**Crystals that contain gallium and their transverse speed of sound and maximum zone-centre phonon frequency without LO shift**

Calculations with MACE 0.3.16 at the MACE-MPA-0 level furnish the transverse speed of sound and maximum zone-centre phonon frequency without LO shift of the 12 crystals that contain gallium collected in the following table.

| crystal | transverse speed of sound (km/s) | max. phonon at Γ, no LO shift (cm⁻¹) |
|---|---|---|
| GaAuTeSe (P4/mmm) | 1.76 | 134.95 |
| Ga3In5Pt4 (P-43m) | 1.34 | 173.37 |
| Ta3GaRu2 (P4/mmm) | 2.28 | 178.12 |
| AlGa3Bi3As (Pmm2) | 1.62 | 273.96 |
| AlGaCu2Te2Se2 (C2) | 2.09 | 299.22 |
| V4GaNi4Si3 (P-43m) | 3.14 | 328.88 |
| Al2Ga2SbAs3 (Pm) | 2.59 | 329.01 |
| AlGa2SbN2 (P3m1) | 2.34 | 582.17 |
| Ga4SnO8 (C2/m) | 3.34 | 707.54 |
| Y2Al3GaN6 (Cm) | 3.64 | 713.53 |
| AlGaCu2O4 (P-3m1) | 3.42 | 723.65 |
| LuAlGa2O6 (Cm) | 3.24 | 745.95 |

A higher transverse speed of sound tends to accompany a higher maximum zone-centre phonon frequency without LO shift in this table. Compare V4GaNi4Si3 with AlGa2SbN2. With 3.14 km/s against 2.34 km/s, V4GaNi4Si3 has a higher transverse speed of sound, yet its maximum zone-centre phonon frequency without LO shift of 328.88 cm⁻¹ is lower than the 582.17 cm⁻¹ of AlGa2SbN2. Likewise, Y2Al3GaN6 has a higher transverse speed of sound than LuAlGa2O6 (3.64 km/s and 3.24 km/s respectively), but the maximum zone-centre phonon frequency without LO shift of Y2Al3GaN6, at 713.53 cm⁻¹, is lower than that of LuAlGa2O6, at 745.95 cm⁻¹. A mean transverse speed of sound of 3.33 km/s is found for the 3 crystals that contain oxygen, and one of 2.31 km/s for the remaining crystals.